Below are the gap between filled and empty levels and change in volume per atom of 6 aluminium-doped crystals, each calculated with PBEsol using the unnamed code.

```
crystal     crystal structure                                                                defect  gap between filled and empty levels (eV)  change in volume (%)
InCuO2                   R-3m                                            Al-doped, cell of 28 atoms                                     0.492                -4.290
GaAgO2                 Pna2_1                                            Al-doped, cell of 32 atoms                                     0.246                -0.703
SiGe                      R3m  Al-doped, +0.5% biaxial strain in the (0001) plane, cell of 32 atoms                                     0.000                 0.340
MgCoGeO4                 Imma                                            Al-doped, cell of 28 atoms                                     0.000                -1.396
Si2Ge                      Cm                                            Al-doped, cell of 24 atoms                                     0.000                 0.551
In5AgSe4S4              P-42m                                            Al-doped, cell of 28 atoms                                     0.227                -1.601
```

The change in volume per atom and the gap between filled and empty levels tend to move in opposite directions in this table. I note an exception in Al-doped GaAgO2 and Al-doped MgCoGeO4. The change in volume per atom is -0.703 % for Al-doped GaAgO2 and -1.396 % for Al-doped MgCoGeO4, and the gap between filled and empty levels is 0.246 eV and 0.000 eV, so the gap between filled and empty levels of Al-doped GaAgO2 is larger. The crystals that contain germanium, 3 in number, average 0.000 eV in gap between filled and empty levels, while the rest average 0.322 eV.